### Table of Fermi velocity and density of states near the Fermi level for crystals of space group P4/mmm

The following data cover 9 crystals of space group P4/mmm. Their Fermi velocity and density of states near the Fermi level were calculated with LDA, using Elk 10.4.9. The geometries were taken from an earlier relaxation with PBEsol. The mean atomic mass is not a calculated result but follows from the formula.

```
crystal  mean Fermi velocity (×10⁵ m/s)  DOS within 0.2 eV of the Fermi level (states/eV per atom)  mean atomic mass (u)
AgIr2W                             5.26                                                      0.791                   169
NaBi                              11.03                                                      0.357                   116
LiBi                              13.07                                                      0.322                   108
AgMo                               5.97                                                      0.679                   102
LiLaAg2                            5.33                                                      0.638                    90
TaTeF2                             5.00                                                      0.515                    87
ZrHfCN                             8.45                                                      0.236                    74
PdMoSi2                            3.94                                                      0.552                    65
ZrTiN2                             7.44                                                      0.406                    42
```

The highest Fermi velocity in the table belongs to LiBi, at 13.07 ×10⁵ m/s, and the lowest to PdMoSi2, at 3.94 ×10⁵ m/s. The Fermi velocities and densities of states near the Fermi level broadly run in opposite directions: crystals with a higher Fermi velocity mostly show a lower density of states near the Fermi level. The tendency does not hold for AgMo and TaTeF2. Here the crystal with the higher Fermi velocity, AgMo (5.97 ×10⁵ m/s against 5.00 ×10⁵ m/s), has the higher density of states near the Fermi level (0.679 states/eV per atom against 0.515 states/eV per atom). The comparison of AgIr2W with PdMoSi2 gives a further exception. The Fermi velocity is 5.26 ×10⁵ m/s for AgIr2W and 3.94 ×10⁵ m/s for PdMoSi2, so AgIr2W has the higher Fermi velocity, yet its density of states near the Fermi level of 0.791 states/eV per atom is higher than the value of 0.552 states/eV per atom for PdMoSi2. Of the crystals listed, 3 contain silver. Their mean Fermi velocity is 5.52 ×10⁵ m/s, compared with 8.15 ×10⁵ m/s for the others.